Table of density, shear modulus and Poisson's ratio for crystals of three elements

Calculations with EAM in LAMMPS 22 Jul 2025 gave density, shear modulus and Poisson's ratio for 18 crystals of three elements. The table collects the results.

| crystal | density (g/cm³) | shear modulus (GPa) | Poisson's ratio |
|---|---|---|---|
| TaW2Mo (C2/c) | 16.5 | 122.73 | 0.30 |
| TaW4Mo3 (Pm) | 14.9 | 115.78 | 0.31 |
| Co3Ni4Cu (P2/m) | 8.9 | 74.91 | 0.31 |
| Fe6CoNi (Amm2) | 8.1 | 68.88 | 0.32 |
| CoNiPt4 (P4/nmm) | 18.4 | 68.34 | 0.37 |
| Co4AgPd3 (R-3m) | 10.2 | 60.29 | 0.35 |
| Co2AgPd (P2/m) | 10.1 | 57.09 | 0.35 |
| FeCo2Ni (Pmm2) | 8.6 | 56.28 | 0.35 |
| Fe2Ni3Pt3 (P-4m2) | 14.9 | 53.05 | 0.38 |
| CoNi3Pd4 (R-3m) | 10.4 | 52.76 | 0.35 |
| FeNi2Pt2 (Imm2) | 15.1 | 47.79 | 0.38 |
| AlCoAg (P3m1) | 7.2 | 46.48 | 0.34 |
| FeCo2Pt (Pmm2) | 13.2 | 44.59 | 0.40 |
| Fe2CoNi (Imm2) | 8.4 | 43.84 | 0.36 |
| Fe2NiPd (P3m1) | 9.2 | 41.21 | 0.36 |
| CoCuAg2 (P4mm) | 9.7 | 40.56 | 0.35 |
| Al8CoNi3 (Pm-3m) | 4.2 | 33.76 | 0.36 |
| FeCoPd2 (Heusler) | 10.4 | 28.43 | 0.42 |

In most pairs of crystals, the one with the higher Poisson's ratio has the lower shear modulus. The tendency fails for CoNiPt4 and AlCoAg. The Poisson's ratio is 0.37 for CoNiPt4 and 0.34 for AlCoAg. The shear modulus is 68.34 GPa for CoNiPt4 and 46.48 GPa for AlCoAg, so that of CoNiPt4 is higher. The comparison of Fe2Ni3Pt3 with CoCuAg2 gives one more exception. The Poisson's ratio is 0.38 for Fe2Ni3Pt3 and 0.35 for CoCuAg2, so Fe2Ni3Pt3 has the higher value. The shear modulus is 53.05 GPa for Fe2Ni3Pt3 and 40.56 GPa for CoCuAg2, which makes it higher for Fe2Ni3Pt3. The mean shear modulus is 52.02 GPa for crystals that contain cobalt. There are 13 of them. The remaining crystals average 76.11 GPa.